# Table of mean nearest-neighbour distance and minimum direct gap for films that contain sodium

We calculate the mean nearest-neighbour distance and minimum direct gap of 14 films that contain sodium with PBEsol in GPAW, and the table below gives the results.

```
crystal          crystal structure    film  mean nearest-neighbour distance (Å)  minimum direct gap (eV)
NaNO2(010)                    Imm2   8.1 Å                                1.542                     1.86
Na2SO4(010)                   Fddd   7.3 Å                                1.723                     4.31
NaGeNO(100)                 Pca2_1   8.4 Å                                1.888                     2.25
NaF(001)                 rock salt  11.6 Å                                2.311                     5.79
Na2O(111)             antifluorite  19.2 Å                                2.395                     1.71
Na3LiS4(11-20)               P-6m2  10.8 Å                                2.421                     1.12
NaS(11-20)                P6_3/mmc  11.2 Å                                2.466                     1.22
NaLiY2Se4(010)                C2/m   4.1 Å                                2.639                     2.75
NaGaTe2(101)                I4/mcm  15.5 Å                                2.773                     0.80
Na2BrCl(110)                P4/mmm   5.8 Å                                2.807                     4.72
Na2CdSnTe4(100)              I-42m   8.2 Å                                2.902                     1.09
Na3Sb(0001)               P6_3/mmc   4.7 Å                                3.042                     0.62
Cs2NaScI6(110)               Fm-3m   8.4 Å                                3.079                     2.49
NaI(110)                 rock salt   6.8 Å                                3.145                     2.99
```

The minimum direct gap ranges from 0.62 eV for Na3Sb(0001) to 5.79 eV for NaF(001). In this table, mean nearest-neighbour distance and minimum direct gap show no clear relation. The mean nearest-neighbour distance of NaGaTe2(101) is 2.773 Å and that of Na2BrCl(110) is 2.807 Å, almost the same, yet the minimum direct gap differs clearly, 0.80 eV against 4.72 eV.